# Results for crystals that contain sulfur: effective hole mass and minimum direct gap

We calculate effective hole mass and minimum direct gap for 6 crystals that contain sulfur with PBEsol, running FLEUR, and list the results below. The structures come from an earlier relaxation with HSE06, a different method from the one used here.

| crystal | hole mass (mₑ) | minimum direct gap (eV) |
|---|---|---|
| Ga2CuPS2 (I-4m2) | 0.265 | 0.4 |
| Mg5HgSe2S4 (P3m1) | 0.457 | 1.2 |
| Zn2SeS (P-4m2) | 0.285 | 1.4 |
| AlCdPS (R3m) | 0.331 | 1.7 |
| ZnS (zinc blende) | 0.349 | 1.9 |
| ScCdPS (R3m) | 1.729 | 2.1 |

ScCdPS has the largest effective hole mass in the table, at 1.729 mₑ, and Ga2CuPS2 the smallest, at 0.265 mₑ. We see a general tendency for a larger minimum direct gap to go with a larger effective hole mass. Compare AlCdPS with Mg5HgSe2S4: the minimum direct gap of AlCdPS is larger (1.7 eV against 1.2 eV), and still its effective hole mass is smaller, at 0.331 mₑ against 0.457 mₑ.